The following table collects surface energy, band gap and work function for 6 films that contain arsenic. These are calculated values, obtained with PBE using PySCF.

| crystal | crystal structure | film | surface energy (J/m²) | band gap (eV) | work function (eV) |
|---|---|---|---|---|---|
| Ba2AlAs(010) | Amm2 | 7.6 Å | 0.64 | 0.0 | 2.8 |
| TaAs(100) | I4_1md | 8.7 Å | 2.28 | 0.0 | 4.8 |
| LaAs(110) | rock salt | 19.7 Å | 1.12 | 0.0 | 3.3 |
| PdAs2(001) | Pa-3 | 9.1 Å | 0.76 | 0.0 | 4.7 |
| AgAs2(001) | Pnnm | 6.8 Å | 0.57 | 0.0 | 4.1 |
| AlAs(001) | rock salt | 10.6 Å | 0.34 | 0.0 | 4.9 |

The surface energy ranges from 0.34 J/m² for AlAs(001) to 2.28 J/m² for TaAs(100). For these crystals the work function does not follow the surface energy in any clear way.